The following values of density of states near the Fermi level, volume per atom and band gap were computed for 15 crystals of space group Fm-3m. All calculations were performed with r2SCAN in VASP 6.6.1.

| crystal | DOS within 0.2 eV of the Fermi level (states/eV per atom) | volume per atom (Å³) | band gap (eV) |
|---|---|---|---|
| CaLaNi2S6 | 0.6 | 18.6 | 0.00 |
| BaLaNi2S6 | 0.6 | 19.4 | 0.00 |
| GaFe3 | 0.9 | 12.1 | 0.00 |
| FeW3 | 0.6 | 15.0 | 0.00 |
| ZrRuPb2O6 | 0.3 | 13.3 | 0.00 |
| HfTiCl6 | 0.6 | 30.0 | 0.00 |
| Rb2TaBr6 | 1.0 | 33.1 | 0.00 |
| Rh7W | 0.9 | 14.0 | 0.00 |
| V3Mo | 1.4 | 13.8 | 0.00 |
| La2TiCoO6 | 0.5 | 12.0 | 0.00 |
| Ir7Sb | 0.8 | 14.9 | 0.00 |
| Cs2TaBr6 | 1.2 | 35.5 | 0.00 |
| Sr2HfCrO6 | 0.4 | 12.4 | 0.00 |
| Ni7Sb | 1.1 | 11.6 | 0.00 |
| HfTiIr6 | 0.7 | 14.9 | 0.00 |

If the crystals are sorted by volume per atom, the values of density of states near the Fermi level show no recognisable trend.